Below are calculated mean nearest-neighbour distance, Poisson's ratio and transverse speed of sound for 6 crystals that contain phosphorus. The values come from RPBE calculations run in SIESTA 5.4.2.

```
crystal            mean nearest-neighbour distance (Å)  Poisson's ratio  transverse speed of sound (km/s)
RbPb2PBr2 (P-6m2)                                3.253           0.2905                              1.49
In2AsP (P-4m2)                                   2.655           0.2715                              2.38
In2AsP (P3m1)                                    2.649           0.2706                              2.36
In4AsP3 (P-43m)                                  2.631           0.2667                              2.52
In3AsP2 (Imm2)                                   2.633           0.2610                              2.45
GaP (wurtzite)                                   2.416           0.2275                              3.52
```

The mean nearest-neighbour distance follows the Poisson's ratio in most cases: a higher Poisson's ratio, a larger mean nearest-neighbour distance. The trend does not hold for In4AsP3 compared with In3AsP2. With a Poisson's ratio of 0.2667 against 0.2610, In4AsP3 still has the smaller mean nearest-neighbour distance, 2.631 Å against 2.633 Å. Of all entries, the Poisson's ratio is highest for RbPb2PBr2, at 0.2905, and lowest for GaP, at 0.2275.